Results for crystals that contain sulfur: formation energy, density and volume per atom

The table lists the formation energy, density and volume per atom of 13 crystals that contain sulfur, calculated with MACE-MPA-0+D3(BJ) in MACE. Unlike the other columns, the mean atomic mass requires no calculation, only the formula. It should be kept in mind that such calculations do not establish whether these crystals can all be made. Some exist only on paper.

<table>
<tr><th>crystal</th><th>structure</th><th>formation energy (eV/atom)</th><th>mean atomic mass (u)</th><th>density (g/cm³)</th><th>volume per atom (Å³)</th></tr>
<tr><td>ZnS</td><td>P6_3mc</td><td>-0.8689</td><td>48.7</td><td>4.15</td><td>19.51</td></tr>
<tr><td>Ge2SnS2O4</td><td>P1</td><td>-1.2632</td><td>43.6</td><td>4.11</td><td>17.58</td></tr>
<tr><td>Zn3SO2</td><td>Cmc2_1</td><td>-1.2951</td><td>43.4</td><td>5.14</td><td>14.02</td></tr>
<tr><td>LaAlS3</td><td>R-3c</td><td>-1.7234</td><td>52.4</td><td>4.37</td><td>19.89</td></tr>
<tr><td>WMoTe2S2</td><td>P-6m2</td><td>-0.5310</td><td>99.9</td><td>7.98</td><td>20.79</td></tr>
<tr><td>SrCa2S3</td><td>P-3m1</td><td>-2.3216</td><td>44.0</td><td>3.06</td><td>23.90</td></tr>
<tr><td>W2SeS3</td><td>Pmc2_1</td><td>-0.8543</td><td>90.5</td><td>8.13</td><td>18.47</td></tr>
<tr><td>Bi3Sb3Te6SeS2</td><td>Cm</td><td>-0.2773</td><td>126.7</td><td>6.93</td><td>30.38</td></tr>
<tr><td>AlBiS3</td><td>P3m1</td><td>-0.7175</td><td>66.4</td><td>4.68</td><td>23.59</td></tr>
<tr><td>In2CdSeS3</td><td>P1</td><td>-0.6432</td><td>73.9</td><td>4.67</td><td>26.27</td></tr>
<tr><td>MgHgS2</td><td>P3m1</td><td>-0.8501</td><td>72.3</td><td>4.96</td><td>24.18</td></tr>
<tr><td>Cd3SeS2</td><td>P-3m1</td><td>-0.5897</td><td>80.1</td><td>6.36</td><td>20.90</td></tr>
<tr><td>Hg3SeS2</td><td>P3m1</td><td>-0.1976</td><td>124.1</td><td>7.56</td><td>27.25</td></tr>
</table>

Where the formation energy is higher, the mean atomic mass is mostly higher too. An exception is Ge2SnS2O4. With a higher formation energy than LaAlS3 (-1.2632 eV/atom and -1.7234 eV/atom), it has the lower mean atomic mass (43.6 u and 52.4 u).

The formation energy hardly separates ZnS (-0.8689 eV/atom) from W2SeS3 (-0.8543 eV/atom). Their mean atomic masses, 48.7 u and 90.5 u, differ distinctly. For the 5 entries that contain selenium, the mean formation energy comes to -0.5124 eV/atom. For the rest it is -1.1964 eV/atom.